Crystals that contain oxygen: band gaps

Values: band gaps of 13 crystals that contain oxygen, obtained from PBEsol calculations run in FLEUR MaX-R8.1. Mean atomic mass comes from the formula, not from the calculations.

```json
[
  {"crystal": "RhO2 (rutile)", "mean atomic mass (u)": 45.0, "band gap (eV)": 0.000},
  {"crystal": "LaAl2BiO6 (R32)", "mean atomic mass (u)": 49.8, "band gap (eV)": 2.711},
  {"crystal": "NaTiO2 (R-3m)", "mean atomic mass (u)": 25.7, "band gap (eV)": 0.000},
  {"crystal": "SrNbO3 (cubic perovskite)", "mean atomic mass (u)": 45.7, "band gap (eV)": 0.000},
  {"crystal": "Hf3SiO8 (Immm)", "mean atomic mass (u)": 57.6, "band gap (eV)": 2.733},
  {"crystal": "ZrPbSeO2 (P4/mmm)", "mean atomic mass (u)": 81.9, "band gap (eV)": 0.904},
  {"crystal": "Pb2O3 (Cmcm)", "mean atomic mass (u)": 92.5, "band gap (eV)": 0.931},
  {"crystal": "Zr3HfO8 (R-3m)", "mean atomic mass (u)": 48.3, "band gap (eV)": 3.352},
  {"crystal": "ZnO (P4_2/mnm)", "mean atomic mass (u)": 40.7, "band gap (eV)": 0.714},
  {"crystal": "HfTa2O6 (I4/mmm)", "mean atomic mass (u)": 70.7, "band gap (eV)": 0.000},
  {"crystal": "LaYSc2O6 (P3m1)", "mean atomic mass (u)": 41.4, "band gap (eV)": 3.270},
  {"crystal": "AlAuO2 (R3m)", "mean atomic mass (u)": 64.0, "band gap (eV)": 0.000},
  {"crystal": "HfO2 (fluorite)", "mean atomic mass (u)": 70.2, "band gap (eV)": 3.711}
]
```

Here mean atomic mass and band gap vary without a clear connection. For the 4 crystals that contain hafnium, the band gap averages 2.449 eV. For the others it averages 0.948 eV. The mean atomic mass hardly separates ZnO (40.7 u) from LaYSc2O6 (41.4 u), but the band gap does: 0.714 eV against 3.270 eV.